Minimum direct gaps of crystals of space group R3m that contain phosphorus

This table covers 15 crystals of space group R3m that contain phosphorus. The columns give minimum direct gaps, calculated with HSE06@PBE using GPAW. The geometries used here were relaxed with PBEsol first. The mean atomic mass column is derived from the formula alone.

```
crystal   mean atomic mass (u)  minimum direct gap (eV)
InBSbP                    69.6                     1.34
Ga2AsP                    61.3                     1.81
B2SbP                     43.6                     2.30
LiInPI                    69.9                     1.69
In2AsP                    83.9                     0.73
GaAlP2                    39.7                     2.71
Li3AgPCl                  32.5                     3.04
YAlAsP                    55.4                     2.33
Al2SbP                    51.7                     1.04
KInPI                     77.9                     1.87
NaInPI                    73.9                     1.89
ZnAlPS                    38.8                     3.00
K4ZnAsP                   46.8                     1.62
Cd2PI                     95.7                     0.83
Ca3SbPO8                  30.8                     4.92
```

Where the mean atomic mass is higher, the minimum direct gap is usually smaller. One exception involves KInPI and Al2SbP. Of the two, KInPI has the higher mean atomic mass, 77.9 u to 51.7 u. Its minimum direct gap, at 1.87 eV, is larger than the 1.04 eV of Al2SbP.